### Calculated mean nearest-neighbour distance and surface energy for films with (10-10) faces

Each row is one of 10 films with (10-10) faces. The columns hold the mean nearest-neighbour distance and surface energy. We calculated them in the chgnet package with CHGNet 0.3.0.

```
crystal         crystal structure    film  mean nearest-neighbour distance (Å)  surface energy (J/m²)
GaN(10-10)               wurtzite   5.6 Å                               1.8767                   0.97
Mg2ZnO3(10-10)              P-3m1   7.8 Å                               1.9802                   2.05
Ta2N(10-10)                 P-31m  13.7 Å                               2.1308                   1.62
TiCoSi(10-10)               P-62m   5.2 Å                               2.3655                   1.94
FeGe(10-10)                P6/mmm  10.0 Å                               2.4079                   1.01
NbReSi(10-10)               P-62m   5.9 Å                               2.5095                   1.43
BaMoS3(10-10)            P6_3/mmc  17.3 Å                               2.6142                   0.08
CuBi(10-10)             NiAs type  15.0 Å                               2.6874                   0.37
Al(10-10)                     hcp  19.7 Å                               2.8120                   0.42
Y(10-10)                      hcp   9.3 Å                               3.4655                   0.65
```

The highest surface energy belongs to Mg2ZnO3(10-10) (2.05 J/m²). The lowest surface energy belongs to BaMoS3(10-10) (0.08 J/m²). Compare the surface energy with the mean nearest-neighbour distance. On the whole, a higher surface energy comes with a smaller mean nearest-neighbour distance.

Take TiCoSi(10-10) and GaN(10-10). The surface energy of TiCoSi(10-10) is higher, 1.94 J/m² against 0.97 J/m². But its mean nearest-neighbour distance is larger, 2.3655 Å against 1.8767 Å. Y(10-10) and BaMoS3(10-10) are another exception. Y(10-10) has the higher surface energy (0.65 J/m² against 0.08 J/m²). Yet its mean nearest-neighbour distance is larger: 3.4655 Å against 2.6142 Å.